Computed mean nearest-neighbour distance and density of states near the Fermi level of selected crystals that contain ruthenium

For this report I calculated the mean nearest-neighbour distance and density of states near the Fermi level of 11 crystals that contain ruthenium, using LDA in Quantum ESPRESSO, and the results are gathered in the table below. It should be said that the mean atomic mass is taken from the formula and is not an output of the calculations.

```
crystal    structure  mean atomic mass (u)  mean nearest-neighbour distance (Å)  DOS within 0.2 eV of the Fermi level (states/eV per atom)
RuMoN2        P4/mmm                 56.26                                2.112                                                      0.836
RuSe2       P6_3/mmc                 86.34                                2.463                                                      0.953
Ru3Mo       P6_3/mmc                 99.79                                2.649                                                      0.952
PtRu2          P-62m                132.41                                2.652                                                      1.151
Pt3Ru         P4/mmm                171.58                                2.677                                                      1.259
NbNiRuSi2      I-4m2                 61.77                                2.386                                                      0.537
Ru3Mo          P-6m2                 99.79                                2.638                                                      0.918
HfRu2MoN2       P4mm                 84.10                                2.049                                                      0.746
Al6CuRu        P-6m2                 40.81                                2.468                                                      0.371
TiAgIrRu        P3m1                112.26                                2.659                                                      1.293
Nb3AlRu2      P4/mmm                 84.64                                2.713                                                      0.779
```

Looking at the mean nearest-neighbour distance, the two ends of the range are Nb3AlRu2 at 2.713 Å and HfRu2MoN2 at 2.049 Å. On the whole, crystals with a higher mean atomic mass also have a larger mean nearest-neighbour distance, although the pattern is not perfect. PtRu2 goes against this. Its mean atomic mass is higher than that of Nb3AlRu2 (132.41 u against 84.64 u), yet its mean nearest-neighbour distance is smaller (2.652 Å against 2.713 Å). With nearly equal mean atomic mass, 84.10 u for HfRu2MoN2 and 84.64 u for Nb3AlRu2, the two crystals still have a clearly different mean nearest-neighbour distance, 2.049 Å and 2.713 Å.